# Computed mean nearest-neighbour distance, Poisson's ratio, density and Debye temperature for crystals that contain scandium

The table lists the mean nearest-neighbour distance, Poisson's ratio, density and Debye temperature of 17 crystals that contain scandium, calculated with CHGNet 0.3.0 in the chgnet package.

| crystal | mean nearest-neighbour distance (Å) | Poisson's ratio | density (g/cm³) | elastic Debye temperature (K) |
|---|---|---|---|---|
| Sc2Si2O7 (C2/m) | 1.72 | 0.331 | 3.30 | 599 |
| ScNiBi (half-Heusler) | 2.71 | 0.429 | 8.44 | 156 |
| Sc2TiBiO6 (R3) | 2.07 | 0.374 | 5.79 | 351 |
| Sr2ScVO6 (I4/m) | 2.07 | 0.294 | 4.83 | 536 |
| ScN (rock salt) | 2.26 | 0.327 | 4.23 | 587 |
| ScFe2BiO6 (R3) | 2.05 | 0.332 | 6.31 | 365 |
| ScRu (CsCl type) | 2.78 | 0.439 | 7.32 | 231 |
| Ca2ScVO6 (P2_1/c) | 2.01 | 0.315 | 3.79 | 571 |
| Sc2FeRuO6 (R3) | 2.04 | 0.375 | 5.00 | 390 |
| La2ScAlO6 (P4/mmm) | 2.09 | 0.321 | 6.03 | 508 |
| ScNiSb (half-Heusler) | 2.65 | 0.452 | 6.50 | 136 |
| La2ScFeO6 (P4/mmm) | 2.16 | 0.323 | 6.08 | 472 |
| MgSc (CsCl type) | 3.10 | 0.395 | 2.51 | 201 |
| ScAl2 (cubic Laves) | 2.83 | 0.419 | 3.02 | 259 |
| Sc2AlN3 (Immm) | 2.13 | 0.296 | 4.19 | 659 |
| LaScRuBiO6 (R3) | 2.14 | 0.384 | 7.36 | 278 |
| ScIn3N4 (R3m) | 2.16 | 0.393 | 5.86 | 274 |

The Debye temperature of Sc2AlN3, 659 K, is the highest in the table, and that of ScNiSb, 136 K, is the lowest. A higher Poisson's ratio mostly goes with a lower Debye temperature.

A counterexample is Sc2Si2O7, whose Poisson's ratio of 0.331 is higher than the 0.294 of Sr2ScVO6, while its Debye temperature, 599 K, is higher than the 536 K found for Sr2ScVO6. Also contrary to the tendency, ScN has a higher Poisson's ratio than La2ScAlO6, 0.327 compared with 0.321, while its Debye temperature, at 587 K, is higher than the 508 K found for La2ScAlO6. Although the Poisson's ratio of Sc2Si2O7 (0.331) is close to that of ScFe2BiO6 (0.332), their Debye temperature differs clearly: 599 K against 365 K.